### Crystals that contain nitrogen: computed effective electron mass, band gap and effective hole mass

Below you will find effective electron mass, band gap and effective hole mass of 8 crystals that contain nitrogen. The numbers come from PBE calculations run in SIESTA 5.4.2. The geometries were taken as relaxed with LDA, a different method from the one used for these results.

| crystal | structure | electron mass (mₑ) | band gap (eV) | hole mass (mₑ) |
|---|---|---|---|---|
| ScAl2InN4 | P3m1 | 0.298 | 1.8 | 0.833 |
| ScAl2GaN4 | P3m1 | 0.883 | 2.9 | 0.909 |
| SiGeSnN4 | P2_1/m | 0.295 | 1.9 | 1.493 |
| ZrSi5N8 | Pm | 1.164 | 2.6 | 1.168 |
| YScInN3 | C2/m | 0.297 | 1.0 | 0.394 |
| YSc3InN5 | Cm | 0.368 | 0.7 | 0.621 |
| HfSi4GeN8 | Pm | 0.893 | 2.9 | 1.235 |
| ScAlInN3 | P3m1 | 0.533 | 1.7 | 0.700 |

Taking the 4 crystals that contain indium as one group, their mean band gap is 1.3 eV, while the rest of the table averages 2.6 eV. Sorting by band gap mostly sorts by effective hole mass as well: crystals with a larger band gap generally show a larger effective hole mass. The trend breaks for ScAl2GaN4 and SiGeSnN4. With 2.9 eV against 1.9 eV, the band gap of ScAl2GaN4 is larger, while its effective hole mass of 0.909 mₑ is smaller than the 1.493 mₑ of SiGeSnN4. As a rule, band gaps calculated with PBE are smaller than the measured ones. Whether all of these crystals can be made is not something these calculations reveal, and some of them have only been described on paper.